Change in volume per atom, maximum gap near the Fermi level and distance to the site's neighbours across point defects in crystals that contain carbon

Calculated values of the change in volume per atom, maximum gap near the Fermi level and distance to the site's neighbours are reported here for 16 point defects in crystals that contain carbon. All calculations used HSE06 as implemented in the unnamed plane-wave code.

```
crystal       crystal structure                      defect  change in volume (%)  max. gap near the Fermi level (eV)  mean distance to neighbours (Å)
Mg2C               antifluorite                    6.25% Se                  5.07                               0.794                             2.40
CdCN2                      R-3m                      25% Ga                 -3.55                               1.359                             2.28
Sc4C3                     I-43d  Sb-doped, cell of 28 atoms                  1.65                               1.336                             2.18
SiC                         R3m                    14.3% Sb                  6.76                               1.415                             2.13
LiH3C3N3ClO3                R3m   S-doped, cell of 56 atoms                  1.90                               2.715                             2.10
Al4C3                      R-3m  Tl-doped, cell of 49 atoms                  1.84                               2.320                             2.08
Hf2CN4                    P-3m1  Sn-doped, cell of 28 atoms                  0.72                               2.855                             2.06
CN                         Pnnm  Se-doped, cell of 64 atoms                  3.37                               2.366                             1.91
AgCSN                      Pnnm  Se-doped, cell of 64 atoms                  0.77                               3.381                             1.82
CuCSN                       R3m  Se-doped, cell of 32 atoms                  1.70                               3.435                             1.81
ZnCN2                     I-42d  As-doped, cell of 32 atoms                  5.13                               3.822                             1.80
Y2C3N6                     C2/m                    16.7% As                 26.54                               2.111                             1.79
CaC2                       C2/m  Ge-doped, cell of 72 atoms                  1.36                               2.121                             1.73
C                       diamond  Co-doped, cell of 54 atoms                  2.55                               3.149                             1.73
LiC2O2                     C2/m  Si-doped, cell of 50 atoms                  1.56                               3.014                             1.55
CuBC4N4                   P-43m   P-doped, cell of 40 atoms                  2.59                               4.082                             1.53
```

Maximum gap near the Fermi level and distance to the site's neighbours broadly run against each other in this set, with a larger maximum gap near the Fermi level usually matched by a smaller distance to the site's neighbours. Sn-doped Hf2CN4 and Y2C3N6 with 16.7% As run against this tendency. The maximum gap near the Fermi level of Sn-doped Hf2CN4 is larger (2.855 eV against 2.111 eV), yet its distance to the site's neighbours is larger (2.06 Å against 1.79 Å). Among the crystals listed, Mg2C with 6.25% Se has the largest distance to the site's neighbours (2.40 Å) and P-doped CuBC4N4 the smallest (1.53 Å).